### Calculated minimum direct gaps of crystals of four elements

For 19 crystals of four elements, the minimum direct gaps were calculated with r2SCAN+rVV10 using VASP 6.6.1, and the results are collected below. Before the property calculations, each structure was relaxed with PBE. Unlike the calculated columns, the mean atomic mass comes from the formula.

```
crystal             mean atomic mass (u)  minimum direct gap (eV)
Ga4SbAsP2 (Cm)                        67                     0.20
NaLaBiI (P4/mmm)                     124                     0.21
Al3GaSb3As (R3m)                      74                     0.45
La2TiPbO6 (R-3)                       63                     2.50
Al3GaSb2As2 (Fmm2)                    68                     0.83
KLaTi2O6 (Amm2)                       37                     2.92
AlGa2Sb2As (Imm2)                     81                     0.41
MgGaInO4 (R3m)                        39                     2.55
TiCdCu2Te4 (I-42m)                   100                     0.63
ZrSn2PbO6 (P4/mmm)                    63                     1.70
Ba2HfTiO6 (P4mm)                      60                     2.89
Li2TaNbO6 (R-3)                       38                     3.36
Na2TaNbO6 (R-3)                       42                     2.66
InGaZnO4 (R3m)                        45                     1.51
BaCaZr2O6 (Pmm2)                      46                     4.06
LuYAl2O6 (P4/mmm)                     41                     3.69
Cs2InAuI6 (Pmn2_1)                   134                     0.52
BaLa3Sb3S (P-6m2)                    119                     1.36
InHgAsS3 (Cc)                         81                     1.09
```

Crystals with a larger minimum direct gap tend to have a lower mean atomic mass. Compared with Ga4SbAsP2, BaLa3Sb3S has a larger minimum direct gap (1.36 eV versus 0.20 eV) and yet a higher mean atomic mass (119 u versus 67 u). BaCaZr2O6 and MgGaInO4 likewise deviate from the trend. With 4.06 eV, the minimum direct gap of BaCaZr2O6 is larger than the 2.55 eV of MgGaInO4, but the mean atomic mass of BaCaZr2O6 is higher: 46 u against 39 u.